Crystals of space group P-3m1: net spin moments per atom

SIESTA calculations at the RPBE level gave the net spin moments per atom of the 8 crystals of space group P-3m1 listed here. All calculations use structures relaxed earlier with PBE. The mean atomic mass is not a calculated result but follows from the formula.

```
crystal       net moment per atom (μB)  mean atomic mass (u)
MnFe2Ni9                          1.24                 57.91
Mn3CdTe4                          1.65                 98.45
Mn2CoO3                           0.00                 36.13
Mn2FeO3                           0.00                 35.62
CrFeS2                            1.51                 42.99
Mn2NiO3                           0.00                 36.09
CoCu                              0.81                 61.24
Fe3Co4Ni2Si3                      1.16                 50.41
```

- The net spin moment per atom averages 0.00 μB over the 3 crystals that contain oxygen and 1.27 μB over all others.
- Net spin moment per atom and mean atomic mass mostly rise together here.
- Compare CrFeS2 and CoCu: the net spin moment per atom is 1.51 μB against 0.81 μB, the mean atomic mass 42.99 u against 61.24 u, so CrFeS2 combines a larger net spin moment per atom with a mean atomic mass that is lower.